**Calculated minimum direct gap, electron affinity and mean nearest-neighbour distance of films that contain sulfur**

Here we present minimum direct gap, electron affinity and mean nearest-neighbour distance for 10 films that contain sulfur, all calculated with PBEsol in the unnamed plane-wave code.

```
crystal	crystal structure	film	minimum direct gap (eV)	electron affinity (eV)	mean nearest-neighbour distance (Å)
HgSO4(100)	Pmn2_1	16.4 Å	1.918	6.096	1.61
AlAgHg2S4(100)	I-42m	14.4 Å	1.094	5.214	2.33
SnSeS(110)	–	8 Å, S at the surface	0.686	5.143	2.56
PdS2(010)	Pbca	5.6 Å	0.825	4.874	2.15
Ag2SnSeS2(100)	Cmc2_1	12.2 Å	0.854	4.515	2.43
ZnCd2S3(100)	C2	18.0 Å	1.545	4.460	2.38
CdS(10-10)	wurtzite	7.1 Å	1.590	4.347	2.45
Ge3TeSeS(11-20)	P3m1	5.9 Å	0.798	4.271	2.48
NaBiS2(11-20)	R-3m	6.1 Å	0.508	4.011	2.76
Sr2SO3(100)	–	10 Å, S at the surface	1.816	3.372	1.90
```

In this set, the minimum direct gap spans 0.508 eV (NaBiS2(11-20)) to 1.918 eV (HgSO4(100)). Crystals with a larger mean nearest-neighbour distance tend to have a smaller minimum direct gap.

CdS(10-10) and PdS2(010) go against this trend: CdS(10-10) has the larger mean nearest-neighbour distance of the two (2.45 Å against 2.15 Å), yet its minimum direct gap is larger (1.590 eV against 0.825 eV). The mean minimum direct gap comes to 0.779 eV across the 3 crystals that contain selenium, and to 1.328 eV across the others. CdS(10-10) and Ge3TeSeS(11-20) are close in mean nearest-neighbour distance (2.45 Å, 2.48 Å) yet far apart in minimum direct gap (1.590 eV, 0.798 eV).